## Effective hole mass, effective electron mass and density for a set of crystals that contain nitrogen

For 8 crystals that contain nitrogen, the effective hole mass, effective electron mass and density were calculated with PBE, using CP2K, and are given below.

| crystal | hole mass (mₑ) | electron mass (mₑ) | density (g/cm³) |
|---|---|---|---|
| Os2P2NF (Pc) | 0.733 | 1.071 | 9.9 |
| Hf3Si3N8 (R-3m) | 0.675 | 0.501 | 7.9 |
| ZrHfSiN4 (I2_12_12_1) | 1.034 | 0.571 | 6.7 |
| GaN (wurtzite) | 0.408 | 0.149 | 5.8 |
| YAl3InN5 (Imm2) | 0.430 | 0.435 | 5.5 |
| YSc3InN5 (Cm) | 0.525 | 0.390 | 5.4 |
| Sc3Al2N5 (C2/m) | 0.423 | 0.336 | 4.1 |
| Ca12AsP3N4 (Pm) | 0.387 | 0.457 | 2.7 |

No crystal in the table had a density above that of Os2P2NF, which was 9.9 g/cm³, or below that of Ca12AsP3N4, which was 2.7 g/cm³. The density tended to follow the effective hole mass. Crystals whose effective hole mass was larger generally showed a higher density. YSc3InN5 and GaN went against this. With an effective hole mass of 0.525 mₑ, YSc3InN5 exceeded GaN, at 0.408 mₑ, yet the density of YSc3InN5 was 5.4 g/cm³ and thus lower than the 5.8 g/cm³ of GaN.

The densities here were expected to be slightly too low, as PBE usually gives volumes slightly larger than measured.